Below are densities of states near the Fermi level for 12 crystals of space group P-6m2. The values come from LDA calculations run in GPAW. The crystal structures were relaxed beforehand with PBE. Mean atomic mass is a property of the formula, not a result of these runs.

```json
[
  {"crystal": "In2CdGeO6", "DOS within 0.2 eV of the Fermi level (states/eV per atom)": 0.09, "mean atomic mass (u)": 51.1},
  {"crystal": "In2CdSnO6", "DOS within 0.2 eV of the Fermi level (states/eV per atom)": 0.10, "mean atomic mass (u)": 55.7},
  {"crystal": "InAg3", "DOS within 0.2 eV of the Fermi level (states/eV per atom)": 0.27, "mean atomic mass (u)": 109.6},
  {"crystal": "AlIn3", "DOS within 0.2 eV of the Fermi level (states/eV per atom)": 0.45, "mean atomic mass (u)": 92.9},
  {"crystal": "Ti4AlInN2", "DOS within 0.2 eV of the Fermi level (states/eV per atom)": 0.50, "mean atomic mass (u)": 45.2},
  {"crystal": "Ti2P4Te", "DOS within 0.2 eV of the Fermi level (states/eV per atom)": 0.52, "mean atomic mass (u)": 49.6},
  {"crystal": "Ti2P4Se", "DOS within 0.2 eV of the Fermi level (states/eV per atom)": 0.61, "mean atomic mass (u)": 42.7},
  {"crystal": "Ti2P4S", "DOS within 0.2 eV of the Fermi level (states/eV per atom)": 0.68, "mean atomic mass (u)": 36.0},
  {"crystal": "KSnAsCl2", "DOS within 0.2 eV of the Fermi level (states/eV per atom)": 0.96, "mean atomic mass (u)": 60.7},
  {"crystal": "NbCo6Mo", "DOS within 0.2 eV of the Fermi level (states/eV per atom)": 1.04, "mean atomic mass (u)": 67.8},
  {"crystal": "Zr6BiSb", "DOS within 0.2 eV of the Fermi level (states/eV per atom)": 1.21, "mean atomic mass (u)": 109.8},
  {"crystal": "Mn6GaSn", "DOS within 0.2 eV of the Fermi level (states/eV per atom)": 1.56, "mean atomic mass (u)": 64.8}
]
```

Here the mean atomic mass varies without a clear connection to the density of states near the Fermi level. Calculations of this kind do not show whether all these crystals can be made. Some exist only on paper.